**The band gap, formation energy and lattice parameter a of crystals of space group P-42m that contain phosphorus**

Here we look at 12 crystals of space group P-42m that contain phosphorus. For each one, the table gives the band gap, formation energy and lattice parameter a as calculated with r2SCAN using VASP 6.6.1.

| crystal | band gap (eV) | formation energy (eV/atom) | a (Å) |
|---|---|---|---|
| AlGa2InP4 | 1.78 | -0.52 | 5.5610 |
| AlGaIn2P4 | 1.58 | -0.48 | 5.6655 |
| Al4SbAs2P | 0.95 | -0.52 | 5.7528 |
| Al4SbAsP2 | 0.89 | -0.54 | 5.6963 |
| Ga4SbAsP2 | 0.62 | -0.37 | 5.6715 |
| Ga4SbAs2P | 0.51 | -0.37 | 5.7345 |
| Ga4Sb2AsP | 0.37 | -0.30 | 5.8409 |
| In4SbAsP2 | 0.17 | -0.31 | 6.1147 |
| MgZn2As2P4 | 0.00 | 0.01 | 5.7118 |
| Mg2ZnAs2P4 | 0.00 | -0.07 | 5.8015 |
| In4SbAs2P | 0.00 | -0.32 | 6.1763 |
| Mg3Sb2As2P2 | 0.00 | -0.18 | 6.2080 |

A quick scan shows that the lattice parameter a ranges from 5.5610 Å for AlGa2InP4 up to 6.2080 Å for Mg3Sb2As2P2. One trend stands out: when the lattice parameter a is larger, the band gap is in most cases smaller.

Not every pair follows it. Compare Ga4Sb2AsP and MgZn2As2P4: the lattice parameter a of Ga4Sb2AsP is 5.8409 Å, that of MgZn2As2P4 is 5.7118 Å, but for the band gap we find 0.37 eV for Ga4Sb2AsP and 0.00 eV for MgZn2As2P4, so the band gap of Ga4Sb2AsP is larger. Likewise, comparing Al4SbAs2P and Ga4SbAsP2 shows that the tendency does not always hold. The lattice parameter a is larger for Al4SbAs2P (5.7528 Å) than for Ga4SbAsP2 (5.6715 Å), but the band gap is larger for Al4SbAs2P (0.95 eV) than for Ga4SbAsP2 (0.62 eV).